# Band gap, density and mean nearest-neighbour distance across crystals of space group I-42m

HSE06 calculations in the unnamed plane-wave code gave the band gap, density and mean nearest-neighbour distance listed here for 10 crystals of space group I-42m.

| crystal | band gap (eV) | density (g/cm³) | mean nearest-neighbour distance (Å) |
|---|---|---|---|
| MgCu2SiSe4 | 2.01 | 4.62 | 2.3667 |
| AlCd2AgO4 | 1.37 | 6.10 | 1.9529 |
| Ag2HgSiTe4 | 0.67 | 6.26 | 2.6397 |
| Al4GeSb2Te | 1.60 | 4.08 | 2.5518 |
| Ga4GeSb2Te | 0.78 | 5.38 | 2.5447 |
| CdCu2SnSe4 | 0.71 | 5.64 | 2.4896 |
| In4GeSb2Se | 0.22 | 5.48 | 2.6978 |
| Cu2HgGeTe4 | 0.43 | 6.57 | 2.6240 |
| Mn2AlAgO4 | 1.43 | 4.92 | 1.9164 |
| CdAu2GeTe4 | 0.00 | 7.16 | 2.6872 |

On the whole, the band gap is smaller where the mean nearest-neighbour distance is larger. MgCu2SiSe4 and Mn2AlAgO4 are an exception. With 2.3667 Å against 1.9164 Å, MgCu2SiSe4 has the larger mean nearest-neighbour distance, yet its band gap of 2.01 eV is larger than the 1.43 eV of Mn2AlAgO4. Al4GeSb2Te (2.5518 Å) and Ga4GeSb2Te (2.5447 Å) hardly differ in mean nearest-neighbour distance, but their band gap is 1.60 eV and 0.78 eV. The largest mean nearest-neighbour distance belongs to In4GeSb2Se at 2.6978 Å, the smallest mean nearest-neighbour distance to Mn2AlAgO4 at 1.9164 Å.